The table lists elastic constant C44 and shear modulus for 17 crystals of two elements. I calculated every value with PBEsol+D3(BJ), running SIESTA.

```
crystal            C44 (GPa)  shear modulus (GPa)
HgTe (wurtzite)          9.1                   11
NaCl (rock salt)        12.3                   18
ZnTe (wurtzite)         16.2                   20
InAs (wurtzite)         21.1                   25
InP (wurtzite)          26.0                   32
InAs (Pa-3)             26.3                   26
GaAs (wurtzite)         33.9                   42
SrF2 (fluorite)         35.9                   38
CaF2 (fluorite)         37.2                   45
GaP (wurtzite)          41.0                   51
InP (zinc blende)       42.4                   31
SrO (rock salt)         57.5                   67
In2O3 (R-3c)            58.9                   61
GaN (wurtzite)          84.7                  101
GeC (wurtzite)         117.0                  148
MgO (rock salt)        154.9                  143
SiC (P6_3mc)           157.5                  187
```

SiC has the highest elastic constant C44 in the table, at 157.5 GPa, and HgTe the lowest, at 9.1 GPa. Broadly speaking, a crystal with a higher shear modulus also has a higher elastic constant C44, but the pattern is not strict. Against this, GaAs has a higher shear modulus than InP (zinc blende) (42 GPa against 31 GPa), while its elastic constant C44 is lower: 33.9 GPa against 42.4 GPa. The series GaN 84.7 GPa, GaP 41.0 GPa, GaAs 33.9 GPa replaces one element by the next one down its group, and each step lowers the elastic constant C44. The 3 crystals that contain oxygen have a mean elastic constant C44 of 90.4 GPa, and the others one of 47.2 GPa.